**Fermi velocity and density of states near the Fermi level of crystals with the fluorite structure**

We calculate the Fermi velocity and density of states near the Fermi level of 13 crystals with the fluorite structure with PBE, running FLEUR, and collect the results in this table. We take the crystal structures from relaxations carried out with PBEsol. The formula alone fixes the mean atomic mass, so this column is not a calculated result.

| crystal | mean Fermi velocity (×10⁵ m/s) | DOS within 0.2 eV of the Fermi level (states/eV per atom) | mean atomic mass (u) |
|---|---|---|---|
| RuGe2 | 4.6 | 0.80 | 82.1 |
| MoH2 | 5.8 | 0.40 | 32.7 |
| CoMo2 | 3.3 | 1.30 | 83.6 |
| RhO2 | 4.6 | 0.46 | 45.0 |
| LiGa2 | 12.0 | 0.36 | 48.8 |
| NiSi2 | 6.6 | 0.29 | 38.3 |
| LuH2 | 7.2 | 0.19 | 59.0 |
| GePb2 | 7.9 | 0.29 | 162.3 |
| TiH2 | 1.9 | 0.57 | 16.6 |
| NiW2 | 3.9 | 1.21 | 142.1 |
| ZrH2 | 2.6 | 0.46 | 31.1 |
| NbH2 | 5.5 | 0.32 | 31.6 |
| HfH2 | 2.9 | 0.40 | 60.2 |

In most cases, a crystal whose density of states near the Fermi level is higher has a lower Fermi velocity. RuGe2 breaks the pattern relative to HfH2. Its density of states near the Fermi level is higher (0.80 states/eV per atom against 0.40 states/eV per atom), while its Fermi velocity is higher (4.6 ×10⁵ m/s against 2.9 ×10⁵ m/s).